The values in the table are computed ones: the density of states near the Fermi level, density and mean nearest-neighbour distance of 8 crystals that contain lutetium, from rev-vdW-DF2 runs in CP2K 2026.2.

| crystal | structure | DOS within 0.2 eV of the Fermi level (states/eV per atom) | density (g/cm³) | mean nearest-neighbour distance (Å) |
|---|---|---|---|---|
| LuN | rock salt | 0.04 | 11.913 | 2.36 |
| Lu3TlC | Pm-3m | 0.11 | 11.574 | 2.57 |
| Lu3PbC | Pm-3m | 0.43 | 11.559 | 2.57 |
| LuPtBi | half-Heusler | 0.08 | 12.978 | 2.89 |
| LuPd2Sn | Heusler | 0.45 | 11.079 | 2.91 |
| LuGa3 | Cu3Au type | 0.37 | 8.695 | 2.96 |
| LuZn | CsCl type | 0.87 | 9.615 | 3.00 |
| LuBi | rock salt | 0.15 | 10.634 | 3.11 |

The largest mean nearest-neighbour distance belongs to LuBi (3.11 Å), the smallest mean nearest-neighbour distance to LuN (2.36 Å). If you compare two crystals from the table, the one with the larger mean nearest-neighbour distance usually has the lower density. An example that breaks the trend is LuBi, which has a larger mean nearest-neighbour distance than LuGa3 (3.11 Å and 2.96 Å) but a density that is higher (10.634 g/cm³ and 8.695 g/cm³).